For 9 crystals that contain titanium, volume per atom and band gap were computed at the HSE06 level with VASP, as listed below.

| crystal | volume per atom (Å³) | band gap (eV) |
|---|---|---|
| BaTiSe3 (P4mm) | 25.797 | 0.00 |
| TiSiO4 (P2_1) | 18.126 | 5.44 |
| TiPtGe (half-Heusler) | 17.364 | 1.66 |
| Ti2PdPtGe2 (P-4m2) | 17.245 | 1.13 |
| Ti4Pd3PtGe4 (P-43m) | 17.181 | 0.96 |
| TiPtSi (Pnma) | 14.591 | 0.00 |
| TiSi2 (I4/mmm) | 13.934 | 0.00 |
| TiTa3C4 (Pm-3m) | 10.758 | 0.00 |
| TiO2 (rutile) | 10.319 | 3.43 |

No clear relation between volume per atom and band gap appears in this table.